Calculated minimum direct gap, ionisation energy and electron affinity across sheets that contain selenium

For 14 sheets that contain selenium, the table reports minimum direct gap, ionisation energy and electron affinity. All entries come from PBE0@PBE calculations run in GPAW. All crystal structures had been relaxed with r2SCAN+D3(BJ) before these calculations.

| crystal | form | minimum direct gap (eV) | ionisation energy (eV) | electron affinity (eV) |
|---|---|---|---|---|
| BiSb3Te3Se3 | single layer | 1.92 | 5.701 | 4.142 |
| AlSe | single layer | 4.03 | 5.874 | 2.862 |
| Ga4TeSe3 | 2 layers | 2.69 | 5.911 | 3.249 |
| Sb4Se3S3 | 2 layers | 2.38 | 5.931 | 3.790 |
| Bi2Se3 | 2 layers | 1.56 | 6.242 | 4.685 |
| As2Se3 | single layer | 3.52 | 6.328 | 3.022 |
| ZrHf3Se8 | 2 layers | 2.01 | 6.345 | 4.392 |
| HfSe2 | 4 layers | 3.07 | 6.348 | 4.376 |
| ZrHf4Se10 | single layer | 2.86 | 6.366 | 4.295 |
| Hf2Se3S | 2 layers | 2.16 | 6.461 | 4.404 |
| HfSeS | 2 layers | 2.52 | 6.647 | 4.383 |
| Sn2Se3S | 2 layers | 2.25 | 6.873 | 4.710 |
| Hf2SeS3 | 3 layers | 2.48 | 6.875 | 4.453 |
| Zr2Hf3SeS9 | single layer | 2.78 | 7.108 | 4.386 |

Among all entries, Zr2Hf3SeS9 shows the highest ionisation energy (7.108 eV) and BiSb3Te3Se3 the lowest (5.701 eV). As a rule, though not always, the entries with a higher ionisation energy also show a larger electron affinity. For HfSeS (ionisation energy 6.647 eV, electron affinity 4.383 eV) and Bi2Se3 (ionisation energy 6.242 eV, electron affinity 4.685 eV), the tendency fails: the higher ionisation energy belongs to HfSeS, yet its electron affinity is smaller. The comparison of As2Se3 with BiSb3Te3Se3 runs against the tendency too: ionisation energy is 6.328 eV for As2Se3 and 5.701 eV for BiSb3Te3Se3, so As2Se3 has the higher ionisation energy, but electron affinity is 3.022 eV for As2Se3 and 4.142 eV for BiSb3Te3Se3, which makes it smaller for As2Se3. Similar ionisation energy need not mean similar electron affinity: As2Se3 (6.328 eV, 3.022 eV) and ZrHf4Se10 (6.366 eV, 4.295 eV) show this.